Crystals of space group R-3m that contain bismuth: lattice parameter a, density and band gap

This table gives lattice parameter a, density and band gap for 12 crystals of space group R-3m that contain bismuth. They were computed in VASP 6.6.1 at the r2SCAN+D3(BJ) level. Unlike the other columns, the mean atomic mass follows directly from each formula.

| crystal | a (Å) | density (g/cm³) | mean atomic mass (u) | band gap (eV) |
|---|---|---|---|---|
| KBiO2 | 3.5727 | 6.78 | 70.02 | 1.2 |
| Bi2S3 | 4.0141 | 6.55 | 102.83 | 1.0 |
| Bi2TeSe2 | 4.2337 | 7.58 | 140.70 | 1.0 |
| MnBi2Te4 | 4.3104 | 7.33 | 140.47 | 0.8 |
| Bi2Se3 | 4.1436 | 7.50 | 130.97 | 0.6 |
| Bi2Te2S | 4.2549 | 7.37 | 141.04 | 0.6 |
| Bi | 4.5234 | 9.80 | 208.98 | 0.0 |
| Bi2Sb2O3 | 3.7423 | 8.12 | 101.35 | 0.0 |
| Bi2Sb2Se3 | 4.1956 | 7.18 | 128.34 | 0.0 |
| Bi2Sb2S3 | 4.1014 | 6.51 | 108.24 | 0.0 |
| Bi3Se4 | 4.3210 | 7.69 | 134.69 | 0.0 |
| Bi8Te9 | 4.4140 | 7.88 | 165.90 | 0.0 |

Where the lattice parameter a is larger, the mean atomic mass is mostly higher too. Compare Bi3Se4 and Bi2TeSe2: the lattice parameter a is 4.3210 Å for Bi3Se4 and 4.2337 Å for Bi2TeSe2, while the mean atomic mass is 134.69 u and 140.70 u. So the crystal with the larger lattice parameter a here has the lower mean atomic mass. Bi has the largest lattice parameter a, 4.5234 Å, while KBiO2 has the smallest, 3.5727 Å.